In this example we look at 10 crystals of space group P3m1. For each of them the table gives the minimum optical phonon frequency, minimum direct gap, mean nearest-neighbour distance and maximum zone-centre phonon frequency without LO shift, all calculated with PBEsol using VASP.

```
crystal,min. optical phonon at Γ (cm⁻¹),minimum direct gap (eV),mean nearest-neighbour distance (Å),"max. phonon at Γ, no LO shift (cm⁻¹)"
AlInB2N4,99.3,0.88,1.6721,1211.78
TiHgCO,-43.8,1.85,1.9394,674.35
AlGeP,68.3,1.01,2.3764,432.02
Mg3CdSeS3,38.5,2.06,2.4654,384.05
Al4Sb3As,39.6,0.25,2.5892,351.04
MgPbSeS,28.0,1.71,2.5745,320.85
MgGeSnS3,53.5,0.29,2.6830,284.08
Cd3HgSe2S2,23.8,0.18,2.5706,284.05
Zn4Te3Se,34.8,0.61,2.5561,221.08
YCuTe2,70.8,1.21,2.6753,184.21
```

Reading down the column, we find that the mean nearest-neighbour distance is largest for MgGeSnS3, at 2.6830 Å, and smallest for AlInB2N4, at 1.6721 Å. The maximum zone-centre phonon frequency without LO shift and the mean nearest-neighbour distance generally move in opposite directions here: where the maximum zone-centre phonon frequency without LO shift is higher, the mean nearest-neighbour distance is usually smaller. The comparison of Al4Sb3As with Zn4Te3Se goes against the trend. Although Al4Sb3As has the higher maximum zone-centre phonon frequency without LO shift of the two, 351.04 cm⁻¹ rather than 221.08 cm⁻¹, its mean nearest-neighbour distance is larger: 2.5892 Å against 2.5561 Å. In this table a negative phonon frequency should be read as an imaginary one. When a structure has an imaginary frequency, it is not stable in this form.